### Calculated values of volume per atom, effective electron mass and minimum direct gap for crystals that contain antimony

The table below lists the volume per atom, effective electron mass and minimum direct gap of 12 crystals that contain antimony, which I calculated with PBE+D3 in CP2K 2026.2.

| crystal | volume per atom (Å³) | electron mass (mₑ) | minimum direct gap (eV) |
|---|---|---|---|
| SbPF10 (P-1) | 14.5 | 1.47 | 3.58 |
| Ca4B3SbO10 (Cm) | 13.0 | 0.88 | 3.42 |
| NaTlSb2Te4 (C2/m) | 32.7 | 0.15 | 0.70 |
| K3Sb (P6_3/mmc) | 43.5 | 0.12 | 0.46 |
| BSb (zinc blende) | 18.2 | 0.33 | 2.84 |
| Zn4B3SbO10 (Cm) | 11.6 | 0.88 | 3.03 |
| NaTlSb2S4 (C2/m) | 24.9 | 0.21 | 0.80 |
| Al3In2Sb4As (Imm2) | 30.7 | 0.04 | 0.42 |
| Al4SbAs3 (P3m1) | 24.8 | 0.14 | 0.57 |
| Al3GaSb4 (I-42m) | 29.9 | 0.14 | 0.93 |
| LiSbSe2 (R-3m) | 23.1 | 0.17 | 0.60 |
| BiSb3S6 (R3m) | 24.9 | 0.19 | 0.30 |

Of the crystals in the table, K3Sb has the largest volume per atom (43.5 Å³) and Zn4B3SbO10 the smallest (11.6 Å³). Crystals with a larger volume per atom tend to have a smaller effective electron mass, although the trend is not without exceptions.

For NaTlSb2S4 and LiSbSe2, the trend is reversed: NaTlSb2S4 has the larger volume per atom of the two (24.9 Å³ and 23.1 Å³), but the effective electron mass of NaTlSb2S4 (0.21 mₑ) is larger than that of LiSbSe2 (0.17 mₑ). I find a mean volume per atom of 14.3 Å³ for the 3 crystals that contain boron, and 27.7 Å³ for the rest.